Crystals that contain copper and their calculated effective electron mass, minimum direct gap and volume per atom

The following table reports calculated values of the effective electron mass, minimum direct gap and volume per atom for 9 crystals that contain copper, obtained at the PBEsol level in VASP.

| crystal | structure | electron mass (mₑ) | minimum direct gap (eV) | volume per atom (Å³) |
|---|---|---|---|---|
| YCu3Bi2O6 | C2/m | 1.7 | 1.61 | 16.32 |
| TaCuO3 | Cmcm | 1.5 | 1.23 | 14.87 |
| TlCuO | P4_322 | 0.7 | 0.44 | 20.04 |
| Sc3GaCu4O8 | P-3m1 | 0.6 | 1.37 | 12.21 |
| LaAlCu2O4 | C2/m | 0.5 | 1.62 | 13.66 |
| YInCu2O4 | C2/m | 0.5 | 1.23 | 14.44 |
| Cu4SO | P-43m | 0.2 | 1.14 | 15.59 |
| Ca2GaCuTe4 | I-42m | 0.2 | 0.83 | 34.03 |
| K2Cu2TeSe | P4mm | 0.1 | 0.42 | 24.23 |

Of the crystals in the table, Ca2GaCuTe4 has the largest volume per atom, at 34.03 Å³, while Sc3GaCu4O8 has the smallest, at 12.21 Å³. Taken together, the entries show the minimum direct gap falling as the volume per atom grows in most cases, so that a larger volume per atom mostly goes with a smaller minimum direct gap. A counterexample is provided by YCu3Bi2O6, whose volume per atom is larger than that of YInCu2O4 (16.32 Å³ against 14.44 Å³) while its minimum direct gap is larger (1.61 eV against 1.23 eV).